Calculated ionisation energy, electron affinity and minimum direct gap of films that contain oxygen

The ionisation energy, electron affinity and minimum direct gap of 10 films that contain oxygen in this table come from BLYP calculations in Quantum ESPRESSO. All geometries come from an earlier relaxation with PBE.

| crystal | crystal structure | film | ionisation energy (eV) | electron affinity (eV) | minimum direct gap (eV) |
|---|---|---|---|---|---|
| Cu2GeO4(101) | I-42m | 4.1 Å | 6.9 | 6.643 | 0.3 |
| Zr3Sn2O10(100) | – | 9 Å, Sn at the surface | 5.6 | 5.062 | 0.8 |
| BiVO4(110) | I4_1/amd | 10.5 Å | 7.5 | 4.973 | 2.6 |
| Zr3Ti2O10(100) | – | 9 Å, Ti at the surface | 5.9 | 4.220 | 1.7 |
| AlGaO3(0001) | – | 9 Å, Ga at the surface | 6.4 | 2.913 | 3.5 |
| Zr3Hf2O10(100) | – | 9 Å, Hf at the surface | 5.0 | 2.133 | 3.0 |
| ZrO2(100) | P4_2/nmc | 9.0 Å | 4.9 | 2.066 | 3.0 |
| LuYO3(11-20) | P3m1 | 7.2 Å | 4.3 | 1.600 | 2.9 |
| LaYO3(11-20) | P3m1 | 5.7 Å | 3.7 | 1.257 | 2.6 |
| Al2GaBiO6(0001) | – | 9 Å, Bi at the surface | 4.3 | 1.029 | 3.3 |

The minimum direct gap is largest for AlGaO3(0001), at 3.5 eV, and smallest for Cu2GeO4(101), at 0.3 eV. A smaller electron affinity is mostly found in crystals whose minimum direct gap is larger. Compare AlGaO3(0001) and LaYO3(11-20): the minimum direct gap is larger for AlGaO3(0001) (3.5 eV, against 2.6 eV), but the electron affinity is larger (2.913 eV, against 1.257 eV).